# Table of density and volume per atom for crystals of space group Imma that contain oxygen

For 13 crystals of space group Imma that contain oxygen, the density and volume per atom were calculated with rigid-ion Morse in LAMMPS and are given below. The mean atomic mass is not a result of the calculations. It follows from the formula.

```
crystal,density (g/cm³),mean atomic mass (u),volume per atom (Å³)
ScAlO3,4.058,23.99,9.815
Mg2SiO4,3.378,20.10,9.880
ScZnAlO4,4.481,28.76,10.656
TiMnO3,4.674,30.16,10.715
ScAlMgO4,3.528,22.89,10.776
MgZnSnO4,5.660,38.91,11.417
CaMgO2,3.400,24.10,11.767
BaZrGe2O7,6.173,44.16,11.879
Mg2ZrO4,4.024,29.12,12.017
BaTi2SnO7,5.589,42.16,12.527
CaZrO3,4.514,35.86,13.193
SrSnO3,6.311,50.87,13.383
BaZrSn2O7,6.422,52.54,13.586
```

BaZrSn2O7 marks the upper end of the volume per atom range with 13.586 Å³, and ScAlO3 the lower end with 9.815 Å³. A higher mean atomic mass mostly goes with a larger volume per atom. TiMnO3 and CaMgO2 do not follow this: TiMnO3 has the higher mean atomic mass (30.16 u against 24.10 u), but its volume per atom is smaller (10.715 Å³ against 11.767 Å³). Calculations of this kind say nothing about synthesisability. Some of the crystals listed are known only on paper.